**Computed maximum atomic spin moment, maximum gap near the Fermi level and change in volume per atom of point defects in crystals that contain magnesium**

For 10 point defects in crystals that contain magnesium, the table gives the maximum atomic spin moment, maximum gap near the Fermi level and change in volume per atom. These values come from calculations with r2SCAN, carried out in VASP.

```
crystal   crystal structure                      defect  max. spin moment of an atom (μB)  max. gap near the Fermi level (eV)  change in volume (%)
MgSiN2               Pna2_1   B-doped, cell of 32 atoms                               0.3                                 4.4                 -1.91
MgScSe2I              I-4m2  Ti-doped, cell of 25 atoms                               0.9                                 1.1                 -0.90
Mg3Ti2O7             Cmc2_1                       25% V                               1.0                                 1.3                 -0.79
MgMn2O4              I4_1/a                     6.25% N                               3.8                                 0.4                 -0.67
Mg2ZnO3               P-6m2  Cu-doped, cell of 48 atoms                               0.7                                 1.1                  0.02
MgZnSe2                P3m1  As-doped, cell of 36 atoms                               0.2                                 1.9                  0.10
MgO               rock salt  Cu-doped, cell of 54 atoms                               0.6                                 3.7                  0.11
MgTe               wurtzite  Sb-doped, cell of 36 atoms                               0.3                                 2.6                  0.25
MgZnO2                   Cm                      25% Fe                               3.6                                 1.1                  0.52
MgS               rock salt                    12.5% As                               0.3                                 2.1                  2.66
```

No crystal in the table exceeds B-doped MgSiN2 in maximum gap near the Fermi level, which reaches 4.4 eV there, and none falls below MgMn2O4 with 6.25% N, at 0.4 eV. There is an inverse tendency here: a larger maximum gap near the Fermi level usually comes with a smaller maximum atomic spin moment. The tendency does not always hold. For Cu-doped MgO the maximum gap near the Fermi level is 3.7 eV, for As-doped MgZnSe2 it is 1.9 eV. The maximum atomic spin moment of Cu-doped MgO is 0.6 μB, which is larger than the 0.2 μB of As-doped MgZnSe2.